Calculated minimum direct gaps for crystals that contain indium

We calculated the minimum direct gaps of 14 crystals that contain indium with LAK, using VASP. The results are collected in the table. Structure relaxation had been done in advance, with PBE. The mean atomic mass needed no calculation beyond the formula.

| crystal | structure | minimum direct gap (eV) | mean atomic mass (u) |
|---|---|---|---|
| ScInO3 | R3c | 3.5 | 41.6 |
| ScIn3O6 | R3 | 3.0 | 48.5 |
| Sc2GaInO6 | P-3m1 | 2.7 | 37.0 |
| Sc2InN3 | Immm | 2.3 | 41.1 |
| Al2In2AsP3 | R3m | 2.2 | 56.4 |
| GaInSnO5 | P2/m | 2.0 | 47.9 |
| CsInCl2 | Cmcm | 2.0 | 79.7 |
| In2O3 | Pbcn | 1.6 | 55.5 |
| KIn2AgSe4 | I-4 | 1.2 | 86.6 |
| Al2InSb3 | P3m1 | 1.1 | 89.0 |
| BaIn2SbP | P6_3mc | 0.5 | 103.9 |
| AlGaIn3Sb5 | Cm | 0.4 | 105.0 |
| GaInSbAs | R3m | 0.3 | 95.3 |
| Ga3In3Sb5P | Cm | 0.2 | 99.5 |

- The minimum direct gap was largest for ScInO3 (3.5 eV) and smallest for Ga3In3Sb5P (0.2 eV).
- Crystals with a higher mean atomic mass mostly had a smaller minimum direct gap, though not in every case.
- The trend did not hold for ScInO3 and Sc2GaInO6: ScInO3 had the higher mean atomic mass (41.6 u, against 37.0 u for Sc2GaInO6), but its minimum direct gap, 3.5 eV, was larger than that of Sc2GaInO6, 2.7 eV.
- The trend also failed for ScIn3O6 and Sc2InN3. Although ScIn3O6 had a higher mean atomic mass than Sc2InN3 (48.5 u vs. 41.1 u), the minimum direct gap of ScIn3O6 (3.0 eV) was larger than that of Sc2InN3 (2.3 eV).

The calculations did not establish that every crystal here can be made. Several are so far only on paper.